For 6 point defects in crystals that contain gallium, the maximum shift of a host atom and outward shift of the neighbours were calculated with GFN1-xTB in tblite, and the table gathers the results.

```json
[
  {"crystal": "AlGa4In3P8", "crystal structure": "Pm", "defect": "P-on-In antisite (site 2 of 3), cell of 32 atoms", "max. shift of a host atom (Å)": 0.449, "mean outward shift of neighbours (Å)": -0.11},
  {"crystal": "Al3Ga3SbAs5", "crystal structure": "P3m1", "defect": "Ga vacancy (site 3 of 3), cell of 35 atoms", "max. shift of a host atom (Å)": 0.158, "mean outward shift of neighbours (Å)": -0.16},
  {"crystal": "Ga6SbAs5", "crystal structure": "Cm", "defect": "Ga vacancy (site 6 of 6), cell of 23 atoms", "max. shift of a host atom (Å)": 0.429, "mean outward shift of neighbours (Å)": -0.18},
  {"crystal": "GaInP2", "crystal structure": "P-4m2", "defect": "Ga vacancy, cell of 31 atoms", "max. shift of a host atom (Å)": 0.062, "mean outward shift of neighbours (Å)": -0.02},
  {"crystal": "Ga4InAs2P3", "crystal structure": "R3m", "defect": "Ga vacancy (site 3 of 4), cell of 29 atoms", "max. shift of a host atom (Å)": 0.116, "mean outward shift of neighbours (Å)": -0.11},
  {"crystal": "Ga2AsP", "crystal structure": "R3m", "defect": "P-on-As antisite, cell of 28 atoms", "max. shift of a host atom (Å)": 0.042, "mean outward shift of neighbours (Å)": -0.04}
]
```

At the top stands the P-on-In antisite in AlGa4In3P8, whose maximum shift of a host atom of 0.449 Å is the largest in the table. At the other end lies the P-on-As antisite in Ga2AsP, at 0.042 Å. A larger maximum shift of a host atom generally goes with a smaller outward shift of the neighbours here, although individual crystals may not follow it. One pair that goes against it is the P-on-In antisite in AlGa4In3P8 and the Ga vacancy in Al3Ga3SbAs5. Although the P-on-In antisite in AlGa4In3P8 has the larger maximum shift of a host atom, 0.449 Å compared with 0.158 Å, its outward shift of the neighbours of −0.11 Å is larger than the −0.16 Å of the Ga vacancy in Al3Ga3SbAs5.